With r2SCAN in VASP 6.6.1, the electron affinity and minimum direct gap were calculated for 7 films with (10-10) faces, and the table collects the results.

| crystal | crystal structure | film | electron affinity (eV) | minimum direct gap (eV) |
|---|---|---|---|---|
| CsCaBr3(10-10) | P6_3/mmc | 6.7 Å | 1.36 | 5.07 |
| SiC(10-10) | P6_3mc | 10.7 Å, H-capped | 2.20 | 2.97 |
| CdPbSe2(10-10) | P6_3mc | 3.7 Å | 3.73 | 1.85 |
| CdS(10-10) | wurtzite | 14.3 Å | 4.41 | 1.78 |
| CdSe(10-10) | wurtzite | 11.4 Å | 4.40 | 1.56 |
| HgS(10-10) | wurtzite | 3.6 Å | 4.42 | 1.16 |
| NaLaTe2(10-10) | R-3m | 5.3 Å | 3.83 | 0.90 |

Where the electron affinity is larger, the minimum direct gap is mostly smaller. The tendency does not hold for CdS(10-10) and NaLaTe2(10-10): the electron affinity of CdS(10-10) is larger (4.41 eV against 3.83 eV), but its minimum direct gap, 1.78 eV, is larger than that of NaLaTe2(10-10), 0.90 eV. The minimum direct gap of CsCaBr3(10-10), 5.07 eV, is the largest in the table, and that of NaLaTe2(10-10), 0.90 eV, is the smallest.